The formation energy and minimum direct gap of 7 crystals of space group R-3 are tabulated below. I obtained them from calculations with PBE+D3(BJ), carried out in GPAW 26.7.0. The mean atomic mass in the table is not a calculated result. It follows directly from the chemical formula.

```
crystal   mean atomic mass (u)  formation energy (eV/atom)  minimum direct gap (eV)
GeSn2Se6                 87.10                      −0.296                      0.5
HgSnS3                   83.10                      −0.420                      0.6
CdSnS3                   65.46                      −0.572                      0.7
MgSbSe3                  76.60                      −0.479                      1.1
AlBiO3                   56.79                      −2.094                      3.2
AsHO3                    24.79                      −0.780                      2.9
TiBiO3                   60.97                      −2.085                      0.8
```

The formation energy ranges from −2.094 eV/atom for AlBiO3 to −0.296 eV/atom for GeSn2Se6. The data show a positive link between formation energy and mean atomic mass, although some crystals may not follow it. An example against the trend: AsHO3 has a higher formation energy than AlBiO3, −0.780 eV/atom compared with −2.094 eV/atom, and still a lower mean atomic mass, 24.79 u compared with 56.79 u.